The following table summarizes the net spin moments per atom of 11 crystals that contain niobium, as calculated with SIESTA at the PBEsol level. All calculations were performed on geometries previously relaxed with PBE. The values of the mean atomic mass follow from the formula of each crystal and are not computed quantities.

```
crystal     structure  net moment per atom (μB)  mean atomic mass (u)
TiNbO4         Pca2_1                     0.107                 34.13
TiNbO4           Cmmm                     0.049                 34.13
TiNbO4          I-4m2                     0.107                 34.13
NbMnSb2         P-3m1                     0.884                 97.84
NbV3O8           Cmmm                     0.333                 31.14
TiNbAl2Co4     P4/mmm                     0.363                 53.81
NbVO4            Cmmm                     0.313                 34.64
Nb3Co5Ni3          Cm                     0.226                 68.13
Nb6Fe7           R-3m                     0.681                 72.95
NbCrN2           P3m1                     0.365                 43.23
Nb2VCN2         P-3m1                     0.120                 46.13
```

On the whole, crystals with a larger net spin moment per atom are found to have a higher mean atomic mass. This tendency does not hold for NbV3O8 and Nb2VCN2. Although NbV3O8 has the larger net spin moment per atom of the two (0.333 μB against 0.120 μB), its mean atomic mass, 31.14 u, is lower than that of Nb2VCN2, 46.13 u. The largest net spin moment per atom in the table is found for NbMnSb2 (0.884 μB), and the smallest for TiNbO4 (Cmmm) (0.049 μB).